### Results for magnesium-doped crystals: calculated distance to the site's neighbours, change in volume per atom, substitution energy and maximum gap near the Fermi level

This table reports calculated distance to the site's neighbours, change in volume per atom, substitution energy and maximum gap near the Fermi level for 7 magnesium-doped crystals. All values come from HSE06 calculations performed in the unnamed plane-wave code.

\begin{tabular}{lrrrrrr}
\hline
crystal & crystal structure & defect & mean distance to neighbours (Å) & change in volume (\%) & substitution energy (eV) & max. gap near the Fermi level (eV) \\
\hline
CaWO4 & I4\_1/a & Mg-doped, cell of 24 atoms & 2.361 & -4.3 & 2.312 & 5.537 \\
SrTiO3 & I4/mcm & Mg-doped, cell of 40 atoms & 2.697 & -1.7 & 2.943 & 3.608 \\
ZrO2 & P2\_1/c & Mg-doped, cell of 24 atoms & 2.172 & -0.3 & 8.234 & 3.157 \\
ZnTe & wurtzite & Mg-doped, cell of 36 atoms & 2.764 & 0.9 & -0.765 & 2.204 \\
Zn3Cd2Se4S & R3m & Mg-doped, cell of 40 atoms & 2.491 & -0.6 & -1.490 & 1.874 \\
Na2Ge3P3 & C2/m & Mg-doped, cell of 32 atoms & 3.316 & -1.0 & 1.442 & 1.261 \\
PbS & rock salt & Mg-doped, cell of 32 atoms & 2.769 & -2.0 & -1.414 & 0.838 \\
\hline
\end{tabular}

In the majority of cases, the crystals of larger maximum gap near the Fermi level are those of smaller distance to the site's neighbours. An exception is Mg-doped CaWO4. Its maximum gap near the Fermi level (5.537 eV) is larger than that of Mg-doped ZrO2 (3.157 eV), yet its distance to the site's neighbours, 2.361 Å, is larger than the 2.172 Å of Mg-doped ZrO2. Mg-doped Na2Ge3P3 shows the largest distance to the site's neighbours in the set, 3.316 Å, while the smallest distance to the site's neighbours, 2.172 Å, is found for Mg-doped ZrO2. The mean distance to the site's neighbours is 2.410 Å for the 3 entries that contain oxygen and 2.835 Å for all other entries. All defects are taken as neutral. Their energies are given for atoms exchanged with the pure elements.